**Change in volume per atom and distance to the site's neighbours of point defects in crystals that contain vanadium**

The table below gives change in volume per atom and distance to the site's neighbours for 6 point defects in crystals that contain vanadium. All values were obtained from LAK calculations carried out in VASP.

| crystal | crystal structure | defect | change in volume (%) | mean distance to neighbours (Å) |
|---|---|---|---|---|
| ZrV2 | cubic Laves | 12.5% Ti | -1.235 | 3.04 |
| V3Sn | Pm-3n | 16.7% Mo | 1.280 | 2.92 |
| V3Ge | Pm-3n | 16.7% Mo | 2.057 | 2.81 |
| VB2 | P6/mmm | 25% W | 2.993 | 2.34 |
| V2Co3Si4 | P-3m1 | 16.7% Pd | 3.409 | 2.51 |
| Ti3VC2N2 | R3m | 25% S | 6.366 | 2.52 |

Crystals with a larger change in volume per atom tend to have a smaller distance to the site's neighbours, although the trend is not strict. An example that departs from the trend is Ti3VC2N2 with 25% S. Its change in volume per atom of 6.366 % lies above the 2.993 % of VB2 with 25% W, yet its distance to the site's neighbours is larger: 2.52 Å against 2.34 Å. The change in volume per atom ranges from -1.235 % for ZrV2 with 12.5% Ti to 6.366 % for Ti3VC2N2 with 25% S.